## Chlorine-doped crystals and their calculated change in volume per atom, density of states near the Fermi level and distance to the site's neighbours

For 8 chlorine-doped crystals, we calculated the change in volume per atom, density of states near the Fermi level and distance to the site's neighbours with PBEsol, using VASP, and collect the results in the following table.

| crystal | crystal structure | defect | change in volume (%) | DOS within 0.4 eV of the Fermi level (states/eV per atom) | mean distance to neighbours (Å) |
|---|---|---|---|---|---|
| Al2CuS2O2 | Imma | Cl-doped, cell of 28 atoms | −0.04 | 0.259 | 2.5095 |
| HfTaB2 | P4/mmm | Cl-doped, cell of 32 atoms | 1.58 | 0.278 | 2.4487 |
| Zr3CN2 | P-6m2 | Cl-doped, cell of 36 atoms | 1.79 | 0.274 | 2.4923 |
| Ta4NbC5 | R-3m | Cl-doped, cell of 40 atoms | 2.50 | 0.324 | 2.4983 |
| NbW2CN2 | P-6m2 | Cl-doped, cell of 24 atoms | 3.49 | 0.346 | 2.3275 |
| RuO2 | P4_2/mnm | Cl-doped, cell of 24 atoms | 3.86 | 0.628 | 2.2007 |
| Ag5Pb2O6 | P-31m | Cl-doped, cell of 26 atoms | 6.02 | 0.125 | 2.7220 |
| MnB2 | P6/mmm | Cl-doped, cell of 24 atoms | 10.96 | 0.427 | 2.3057 |

The density of states near the Fermi level is highest for Cl-doped RuO2 (0.628 states/eV per atom) and lowest for Cl-doped Ag5Pb2O6 (0.125 states/eV per atom). Looking down the table, one sees that the density of states near the Fermi level mostly runs opposite to the distance to the site's neighbours: crystals with a larger distance to the site's neighbours usually have a lower density of states near the Fermi level. The trend does not hold for Cl-doped Ta4NbC5 and Cl-doped HfTaB2. Although Cl-doped Ta4NbC5 has the larger distance to the site's neighbours of the two (2.4983 Å against 2.4487 Å), its density of states near the Fermi level is higher than that of Cl-doped HfTaB2 (0.324 states/eV per atom against 0.278 states/eV per atom).